Computed volume per atom, density and net spin moment per atom for a set of crystals of three elements

Here we look at 7 crystals of three elements. Their volume per atom, density and net spin moment per atom, as listed below, are results of calculations with r2SCAN, performed in the unnamed code. We should point out that the mean atomic mass is simply obtained from the formula and was not calculated.

| crystal | structure | volume per atom (Å³) | density (g/cm³) | mean atomic mass (u) | net moment per atom (μB) |
|---|---|---|---|---|---|
| DyPt2Si2 | P4/nmm | 17.289 | 11.70 | 121.8 | 0.933 |
| CoCu2Ag | P3m1 | 12.999 | 9.39 | 73.5 | 0.498 |
| VRuGe2 | Heusler | 14.219 | 8.68 | 74.3 | 0.681 |
| InFeO3 | R32 | 11.395 | 6.37 | 43.7 | 0.000 |
| CuBiF4 | Cmmm | 15.258 | 6.32 | 58.1 | 0.013 |
| CuCrO2 | C2/m | 10.823 | 5.66 | 36.9 | 0.000 |
| NaCrS2 | R-3m | 17.863 | 3.23 | 34.8 | 0.750 |

It is useful to divide the table into two groups. For the 3 crystals that contain copper, the mean net spin moment per atom is 0.170 μB. For the other crystals it is 0.591 μB. Broadly speaking, the volume per atom increases with the net spin moment per atom in this set, so that a larger net spin moment per atom generally means a larger volume per atom. The tendency does not hold for every pair. Compare DyPt2Si2 and NaCrS2: DyPt2Si2 has the larger net spin moment per atom (0.933 μB against 0.750 μB), while its volume per atom is smaller (17.289 Å³ against 17.863 Å³).